### Values of distance to the site's neighbours and change in volume per atom across nitrogen-doped crystals that contain oxygen

Calculations with PET-OMat-S in UPET give the distance to the site's neighbours and change in volume per atom of 11 nitrogen-doped crystals that contain oxygen, collected in the table.

```
crystal     crystal structure                                                              defect  mean distance to neighbours (Å)  change in volume (%)
KNbO3                    Amm2                                           N-doped, cell of 40 atoms                           1.9490                 0.251
Li2PdO2                  Immm                                           N-doped, cell of 45 atoms                           2.0421                 0.411
SrTiO3                 P4/mmm  N-doped, +1.5% biaxial strain in the (001) plane, cell of 30 atoms                           1.9076                 0.759
HfTiO4                 Pmn2_1                                           N-doped, cell of 24 atoms                           2.0103                 0.267
Sc2O3                   P-3m1                                           N-doped, cell of 30 atoms                           2.1972                 1.006
Ba3SrTa2O9             P6_3/m                                           N-doped, cell of 30 atoms                           2.1445                 0.048
SiO2                     C2/c                                           N-doped, cell of 24 atoms                           1.6909                 1.369
TiO2                 I4_1/amd                                           N-doped, cell of 30 atoms                           1.9177                 0.397
Ba3TiTa2O9              P-3m1                                           N-doped, cell of 45 atoms                           1.9973                −0.032
MgZnO2                   P3m1                                           N-doped, cell of 48 atoms                           2.0018                 0.348
Ba2ZrSnO6              P4/mmm                                           N-doped, cell of 40 atoms                           2.1378                 0.463
```

With 1.369 %, N-doped SiO2 shows the largest change in volume per atom. N-doped Ba3TiTa2O9 shows the smallest, with −0.032 %. No consistent trend connects the change in volume per atom with the distance to the site's neighbours here. A mean change in volume per atom of 0.160 % is found for the 3 crystals that contain barium, against 0.601 % for all others.